## Computed formation energy, Grüneisen parameter and band gap of crystals that contain phosphorus

Here we have 10 crystals that contain phosphorus. Their formation energy, Grüneisen parameter and band gap were computed with PBEsol, using VASP.

| crystal | structure | formation energy (eV/atom) | Grüneisen parameter at 300 K | band gap (eV) |
|---|---|---|---|---|
| InBP2 | P3m1 | 0.15 | 0.5 | 0.00 |
| In2SbP | P-4m2 | -0.09 | 0.6 | 0.00 |
| In4AsP3 | P-43m | -0.20 | 0.6 | 0.31 |
| Ga2PN | R3m | -0.24 | 1.0 | 0.00 |
| Ga2InP3 | Imm2 | -0.32 | 0.7 | 1.22 |
| B3PN2 | I-4m2 | -0.62 | 0.9 | 1.11 |
| FeP2 | Pnnm | -0.68 | 1.2 | 0.39 |
| TaNb3P4 | C2 | -1.09 | 1.4 | 0.00 |
| Y4SbP3 | Pm-3m | -1.47 | 1.5 | 0.00 |
| La4P3S | Pm-3m | -1.78 | 1.5 | 0.00 |

The 4 crystals that contain indium have a mean Grüneisen parameter of 0.6, and the others one of 1.2. If you compare crystals two at a time, the one with the larger Grüneisen parameter mostly has the lower formation energy. The tendency does not hold for Ga2PN compared with Ga2InP3. Although the Grüneisen parameter of Ga2PN is larger, at 1.0 against 0.7, its formation energy of -0.24 eV/atom is higher than the -0.32 eV/atom of Ga2InP3.